Survey of surface energy, density of states near the Fermi level and work function across films with (11-20) faces that contain lead

The surface energy, density of states near the Fermi level and work function tabulated here were calculated for 13 films with (11-20) faces that contain lead. The calculations used PBEsol and were run in Quantum ESPRESSO.

<table>
<tr><th>crystal</th><th>crystal structure</th><th>film</th><th>surface energy (J/m²)</th><th>DOS within 0.2 eV of the Fermi level (states/eV per atom)</th><th>work function (eV)</th></tr>
<tr><td>GePb2C(11-20)</td><td>R3m</td><td>6.1 Å</td><td>-0.1</td><td>0.33</td><td>3.35</td></tr>
<tr><td>GeSnPbC(11-20)</td><td>P3m1</td><td>6.1 Å</td><td>0.1</td><td>0.52</td><td>4.04</td></tr>
<tr><td>SnPb(11-20)</td><td>R-3m</td><td>6.8 Å</td><td>0.3</td><td>0.42</td><td>3.89</td></tr>
<tr><td>GePb(11-20)</td><td>P3m1</td><td>7.8 Å</td><td>0.4</td><td>0.43</td><td>4.07</td></tr>
<tr><td>CdPb(11-20)</td><td>R-3m</td><td>11.8 Å</td><td>0.4</td><td>0.50</td><td>3.84</td></tr>
<tr><td>MgPb2(11-20)</td><td>P-6m2</td><td>6.9 Å</td><td>0.4</td><td>0.42</td><td>3.57</td></tr>
<tr><td>CdNiHg2Pb2(11-20)</td><td>R-3m</td><td>9.3 Å</td><td>0.5</td><td>0.53</td><td>4.11</td></tr>
<tr><td>ZnPbPN(11-20)</td><td>P3m1</td><td>7.5 Å</td><td>0.6</td><td>0.17</td><td>5.03</td></tr>
<tr><td>SiGe2Pb(11-20)</td><td>P3m1</td><td>4.1 Å</td><td>0.6</td><td>0.64</td><td>4.50</td></tr>
<tr><td>SiGePbC(11-20)</td><td>R3m</td><td>5.7 Å</td><td>1.1</td><td>0.55</td><td>4.61</td></tr>
<tr><td>Sc4CdPb(11-20)</td><td>P-6m2</td><td>7.5 Å</td><td>1.2</td><td>1.64</td><td>3.78</td></tr>
<tr><td>Zr4AlPb(11-20)</td><td>P-6m2</td><td>5.0 Å</td><td>1.5</td><td>1.39</td><td>4.10</td></tr>
<tr><td>Ti4HgPbC2(11-20)</td><td>P-6m2</td><td>7.8 Å</td><td>2.1</td><td>0.78</td><td>3.68</td></tr>
</table>

The highest density of states near the Fermi level in the table belongs to Sc4CdPb(11-20) (1.64 states/eV per atom). The lowest density of states near the Fermi level belongs to ZnPbPN(11-20) (0.17 states/eV per atom). The surface energy and the density of states near the Fermi level broadly rise together: entries whose surface energy is higher mostly have a density of states near the Fermi level that is higher too. One departure from the trend involves ZnPbPN(11-20) and GeSnPbC(11-20). The surface energy is 0.6 J/m² for ZnPbPN(11-20) and 0.1 J/m² for GeSnPbC(11-20), whereas the density of states near the Fermi level is 0.17 states/eV per atom and 0.52 states/eV per atom respectively, so the density of states near the Fermi level of ZnPbPN(11-20) is lower despite its higher surface energy.